### The minimum direct gap and electron affinity of films that contain gallium

The 7 films that contain gallium in the table below are compared by their minimum direct gap and electron affinity. Every entry is a calculated value, obtained with revPBE+D3(BJ) as implemented in GPAW. Relaxation of the crystal structures preceded these calculations and was carried out with PBE.

```
crystal         crystal structure    film  minimum direct gap (eV)  electron affinity (eV)
GaAlP2(11-20)                P3m1  11.7 Å                    1.869                    3.94
GaInAsP(11-20)                R3m   6.2 Å                    0.905                    4.46
Ga2AsN(11-20)                 R3m   7.3 Å                    0.602                    4.31
GaCuPCl(11-20)                R3m   7.7 Å                    1.941                    3.31
GaN(10-10)               wurtzite   8.4 Å                    1.671                    3.95
Ga3AlN4(11-20)               P3m1   8.0 Å                    1.873                    3.74
AlGa5P6(010)                   Cm  11.7 Å                    1.771                    4.13
```

As a rule, though not without exceptions, the electron affinity falls as the minimum direct gap rises. The tendency does not hold everywhere. For GaInAsP(11-20), the minimum direct gap is 0.905 eV, above the 0.602 eV of Ga2AsN(11-20), but the electron affinity of GaInAsP(11-20), 4.46 eV, is larger than that of Ga2AsN(11-20), 4.31 eV. The spread in electron affinity is bounded by GaCuPCl(11-20), at 3.31 eV, and GaInAsP(11-20), at 4.46 eV.